# Band gaps of crystals of space group C2/m that contain tellurium

For 8 crystals of space group C2/m that contain tellurium, the table gives the band gaps. These are calculated values, obtained with LDA in FLEUR MaX-R8.1. We did not relax the structures with the same method: that step had already been done with rev-vdW-DF2. Note the difference in origin: the mean atomic mass follows from the formula, while the other values were calculated.

| crystal | band gap (eV) | mean atomic mass (u) |
|---|---|---|
| HgCdTe2 | 0.00 | 142 |
| WMoTe4 | 0.76 | 132 |
| HgZnTe2 | 0.00 | 130 |
| GeSnBi2Sb2Te8 | 0.17 | 134 |
| SnBiSbTe4 | 0.15 | 137 |
| GeSnBi4Te8 | 0.36 | 146 |
| MoTeSe | 0.69 | 101 |
| GeBiSbTe4 | 0.31 | 131 |

If we sort the crystals by band gap, their mean atomic mass follows no clear pattern.